This table contains 13 crystals of space group I-4. Their mean nearest-neighbour distance, band gap and formation energy were not taken from experiment but calculated with PBEsol in VASP 6.6.1.

```
crystal,mean nearest-neighbour distance (Å),band gap (eV),formation energy (eV/atom)
MgSi2GeN4,1.869,0.0,-0.766
CsAs4F13,1.885,5.3,-2.257
SrCaScVO6,2.016,1.6,-3.070
YAlIn2N4,2.018,1.2,-0.727
HfSn5N8,2.046,0.4,-0.091
SrCaGaSbO6,2.081,1.9,-2.340
CuAgHgGeS4,2.325,0.0,-0.283
ScGaCu2Se4,2.423,1.1,-0.688
TiZnCdSe4,2.441,0.8,-0.668
BaSrCaReS6,2.523,0.0,-1.241
AlIn4SbAs4,2.573,0.0,-0.204
MgZnSn2Sb4,2.705,0.0,-0.050
MgCdPb2Sb4,2.829,0.0,0.071
```

Among the listed crystals, the mean nearest-neighbour distance of MgCdPb2Sb4 is largest and that of MgSi2GeN4 is smallest, with 2.829 Å and 1.869 Å respectively. Crystals with a higher formation energy tend to have a larger mean nearest-neighbour distance as well. One deviation is found for HfSn5N8 and BaSrCaReS6. The formation energy is -0.091 eV/atom for HfSn5N8 and -1.241 eV/atom for BaSrCaReS6, while the mean nearest-neighbour distance is 2.046 Å and 2.523 Å, so the mean nearest-neighbour distance of HfSn5N8 is smaller despite its higher formation energy.